Calculated mean nearest-neighbour distances for crystals of space group Imma that contain tin

For 14 crystals of space group Imma that contain tin, we calculated the mean nearest-neighbour distances with PBEsol in GPAW, and the results are gathered in the table below. Unlike the other columns, the mean atomic mass needs no calculation of the crystal. The formula fixes it.

| crystal | mean nearest-neighbour distance (Å) | mean atomic mass (u) |
|---|---|---|
| SnO2 | 1.967 | 50.24 |
| Mg2SnO4 | 2.023 | 33.05 |
| SrSnO3 | 2.143 | 50.87 |
| BaSnO3 | 2.230 | 60.81 |
| PdSnS2 | 2.412 | 72.31 |
| MoSnS4 | 2.427 | 57.15 |
| SiGeSn | 2.494 | 73.14 |
| HfSnS4 | 2.543 | 70.91 |
| WSnSe4 | 2.555 | 103.07 |
| TiSnSe4 | 2.584 | 80.41 |
| SnSeS | 2.621 | 76.58 |
| WSnTe4 | 2.749 | 135.49 |
| TiSnTe4 | 2.791 | 112.83 |
| Sn | 3.011 | 118.71 |

For the mean nearest-neighbour distance, the two extremes are Sn, at 3.011 Å, and SnO2, at 1.967 Å. There is a general tendency for the mean atomic mass to be higher in crystals whose mean nearest-neighbour distance is larger. Compare SnSeS with WSnSe4. Although the mean nearest-neighbour distance of SnSeS (2.621 Å) is larger than that of WSnSe4 (2.555 Å), the mean atomic mass of SnSeS (76.58 u) is lower than that of WSnSe4 (103.07 u).